## Electron mean free path at 300 K, volume per atom, phonon-limited resistivity at 300 K and Drude plasma energy across crystals of space group R-3m

Below are 16 crystals of space group R-3m with their electron mean free path at 300 K, volume per atom, phonon-limited resistivity at 300 K and Drude plasma energy, each calculated with PBEsol using the unnamed code.

```
crystal   electron mean free path at 300 K (nm)  volume per atom (Å³)  resistivity from phonons at 300 K (μΩ cm)  Drude plasma energy (eV)
Lu                                          2.9                  27.2                                       49.3                       3.6
Li                                         10.1                  20.2                                       10.2                       6.5
AlCu                                       15.0                  13.3                                        5.5                       8.3
Ta2Re3                                      7.0                  15.7                                       13.6                       6.4
Ta3C2                                      10.1                  12.5                                       13.3                       5.1
Ga2SbP                                      4.6                  19.7                                       22.7                       7.9
Sc2GeSe                                    14.8                  20.1                                       23.2                       2.9
Ti3Mo2                                      2.1                  15.7                                       46.7                       4.3
Au                                         30.9                  17.0                                        2.9                       8.7
Ta3Mo2                                     10.8                  16.6                                        9.4                       6.1
Zr3C2                                      11.8                  15.3                                       19.4                       3.0
Re2W3                                       4.8                  15.3                                       14.4                       7.9
Ti2GaC                                     11.0                  13.3                                       15.0                       3.9
Sc2GeS                                      8.6                  18.6                                       34.3                       3.0
Ta2Al3Ni                                    7.2                  14.5                                       23.1                       3.5
Sc2GeTe                                    20.6                  22.4                                       19.6                       2.8
```

Where the Drude plasma energy is higher, the phonon-limited resistivity at 300 K is mostly lower. Compare Lu and Sc2GeTe: the Drude plasma energy is 3.6 eV against 2.8 eV, the phonon-limited resistivity at 300 K 49.3 μΩ cm against 19.6 μΩ cm, so Lu combines a higher Drude plasma energy with a phonon-limited resistivity at 300 K that is higher. Au has the highest Drude plasma energy in the table (8.7 eV), and Sc2GeTe has the lowest (2.8 eV).